The following values of density, refractive index and maximum zone-centre phonon frequency without LO shift were calculated for 6 crystals of three elements with PBEsol, using VASP 6.6.1.

| crystal | structure | density (g/cm³) | long-wavelength refractive index | max. phonon at Γ, no LO shift (cm⁻¹) |
|---|---|---|---|---|
| TaAlO4 | I-4m2 | 6.6 | 2.113 | 731.98 |
| AlTlF4 | P4/mmm | 6.1 | 1.682 | 619.72 |
| AlGa2N3 | Cmc2_1 | 5.2 | 2.309 | 704.34 |
| SrTiO3 | Amm2 | 5.1 | 2.500 | 543.45 |
| Ca2PI | P3m1 | 3.1 | 2.321 | 258.50 |
| NaBF4 | Cmcm | 2.5 | 1.331 | 1097.68 |

The maximum zone-centre phonon frequency without LO shift varies without clear dependence on the density in this table. Of the crystals listed, TaAlO4 has the highest density (6.6 g/cm³) and NaBF4 the lowest density (2.5 g/cm³).